## Calculated effective electron mass, band gap and density for crystals of space group C2/m that contain oxygen

Calculated values of effective electron mass, band gap and density for 7 crystals of space group C2/m that contain oxygen follow. All runs used revPBE in SIESTA.

```
crystal     electron mass (mₑ)  band gap (eV)  density (g/cm³)
MgSiO3                    0.37            4.0            3.452
ZnSiO3                    0.31            2.7            4.695
Al2Ga2SnO8                0.31            2.2            4.825
In2SiGeO7                 0.27            1.9            5.034
In2Ge2O7                  0.21            1.4            5.254
Mg3ZnCd2O6                0.21            1.4            5.557
Mg2ZnCd3O6                0.17            0.7            6.305
```

Where the band gap is larger, the density is mostly lower.

Measured band gaps are usually larger than those from revPBE. That a crystal appears here does not mean it can be made. Some exist only on paper, and these calculations do not decide the question.